We calculate the minimum direct gaps of 9 crystals that contain oxygen with r2SCAN, running GPAW 26.7.0, and collect the results in this table. The mean atomic mass does not come from the calculations. It follows directly from the formula.

```
crystal           minimum direct gap (eV)  mean atomic mass (u)
CaHf2PbO6 (Amm2)                    3.811                    70
Hf3GeO8 (P2/m)                      3.154                    61
MgHfO3 (P4mm)                       3.024                    50
LuY2ScO6 (I-42m)                    2.279                    49
MgHfZnSnO6 (R3)                     3.965                    48
ZrTiSn2O6 (Pmm2)                    1.804                    47
In2Ge2O7 (Fd-3m)                    2.101                    44
Mg2GeSnO6 (Cc)                      2.913                    34
TiVO3 (R3c)                         0.796                    29
```

Crystals with a higher mean atomic mass mostly have a larger minimum direct gap as well. Hf3GeO8 breaks the pattern relative to MgHfZnSnO6. Its mean atomic mass is higher (61 u against 48 u), while its minimum direct gap is smaller (3.154 eV against 3.965 eV). For the 4 crystals that contain hafnium, the minimum direct gap averages 3.489 eV, compared with 1.979 eV for the rest.